## Debye temperature, density of states near the Fermi level and elastic constant C33: calculated values for crystals of the WC type

The 13 crystals of the WC type in this table are compared by Debye temperature, density of states near the Fermi level and elastic constant C33. The calculations used PBE and were run in VASP 6.6.1.

```
crystal	elastic Debye temperature (K)	DOS within 0.2 eV of the Fermi level (states/eV per atom)	C33 (GPa)
TaN	597.2	0.03	806
NbN	762.7	0.11	763
VN	1028.2	0.16	891
MoC	804.5	0.22	850
CdAg	188.6	0.32	128
CdAu	141.9	0.32	155
MoP	585.7	0.41	481
CdPd	220.2	0.41	202
MoSb	348.2	0.50	276
WN	493.2	0.53	695
MoN	667.9	0.56	726
HfMn	209.0	0.98	164
CoCu	399.7	0.99	281
```

There is a general tendency for the elastic constant C33 to be higher where the Debye temperature is higher. Compare NbN (Debye temperature 762.7 K, elastic constant C33 763 GPa) with TaN (Debye temperature 597.2 K, elastic constant C33 806 GPa). The Debye temperature is higher for NbN, but the elastic constant C33 is lower, contrary to the tendency.